### Band gap and net spin moment per atom in a set of crystals that contain oxygen

For 7 crystals that contain oxygen, the band gap and net spin moment per atom were calculated with PBE+U using VASP 6.6.1, and the results are given below. Before these calculations, the structures were relaxed with a different method, PBEsol. The mean atomic mass was not calculated with the method above. It follows from the chemical formula.

```
crystal            band gap (eV)  mean atomic mass (u)  net moment per atom (μB)
MnO (R-3m)                  2.00                    35                     0.000
Ti2AlGaO6 (R3)              0.00                    29                     0.200
VAlO3 (R-3)                 1.92                    25                     0.400
Ca2TiMn2O8 (C2/m)           1.71                    28                     0.462
AlFe3O6 (R3)                2.07                    29                     0.500
GaFe3O6 (R3)                2.03                    33                     0.500
InFe3O6 (R3)                2.05                    38                     0.500
```

As a tendency, the net spin moment per atom increases with the band gap, so crystals with a larger band gap mostly show a larger net spin moment per atom. MnO and Ca2TiMn2O8 break the pattern. The band gap is 2.00 eV for MnO and 1.71 eV for Ca2TiMn2O8, yet the net spin moment per atom of MnO, 0.000 μB, is smaller than the 0.462 μB of Ca2TiMn2O8. MnO and GaFe3O6 have nearly the same band gap (2.00 eV and 2.03 eV) but clearly different net spin moments per atom (0.000 μB and 0.500 μB).